Here are 8 crystals that contain arsenic. For each I give the density of states near the Fermi level and mean nearest-neighbour distance as I calculated them at the rev-vdW-DF2 level with CP2K 2026.2.

```
crystal	structure	DOS within 0.2 eV of the Fermi level (states/eV per atom)	mean nearest-neighbour distance (Å)
YAs	rock salt	0.11	2.91
WMoAs2I2	P-6m2	1.13	2.71
TaSbAs2F2	P-6m2	0.28	2.62
NbSbAs2F2	P-6m2	0.34	2.62
VSbAs2F2	P-6m2	0.54	2.55
WAsF	P-6m2	0.92	2.49
NiAs2	Pnnm	0.42	2.37
Al2BAsN2	I-4m2	0.27	1.92
```

I can't find any clear relation between mean nearest-neighbour distance and density of states near the Fermi level in this table. The density of states near the Fermi level ranges from 0.11 states/eV per atom for YAs up to 1.13 states/eV per atom for WMoAs2I2.